**Calculated work function and surface energy of films that contain molybdenum**

For each of 18 films that contain molybdenum, the table gives work function and surface energy. Values are results of r2SCAN calculations carried out with GPAW 26.7.0.

```
crystal,crystal structure,film,work function (eV),surface energy (J/m²)
WMoC2(11-20),P-6m2,8.7 Å,4.50,3.7
WMo(110),CsCl type,8.9 Å,4.73,3.3
WMo2(110),I4/mmm,6.7 Å,4.76,3.3
NbMo2(10-10),P-3m1,11.6 Å,3.96,3.0
TaMoC2(11-20),P-6m2,8.9 Å,4.08,3.0
WMo3(100),C2/m,4.4 Å,4.46,3.0
Mo2SiC(100),Pmn2_1,7.5 Å,4.42,2.6
Ti2Mo3(100),C2/m,12.7 Å,3.46,2.4
RuMoSi(110),half-Heusler,4.1 Å,4.32,2.4
TiMo(010),Cmmm,4.6 Å,4.67,2.4
MoSi2(0001),P6_222,11.0 Å,4.12,2.1
Al5Mo(10-10),P6_322,8.5 Å,4.12,2.1
WMo2Si6(001),C222,19.7 Å,4.06,2.0
WMoN2(11-20),P-6m2,8.5 Å,4.43,1.9
LiMoC2(11-20),R-3m,4.6 Å,4.75,1.6
MoP2(010),Cmc2_1,5.6 Å,4.91,1.3
MoO2(001),P4_2/mnm,5.4 Å,4.42,1.3
ReMoTe2S2(110),Imm2,15.0 Å,4.68,0.5
```

- The surface energy ranges from 0.5 J/m² for ReMoTe2S2(110) to 3.7 J/m² for WMoC2(11-20).
- No clear dependence of the surface energy on the work function can be read from the table.
- A similar work function does not imply a similar surface energy: WMo(110) and ReMoTe2S2(110) have work functions of 4.73 eV and 4.68 eV, but surface energies of 3.3 J/m² and 0.5 J/m².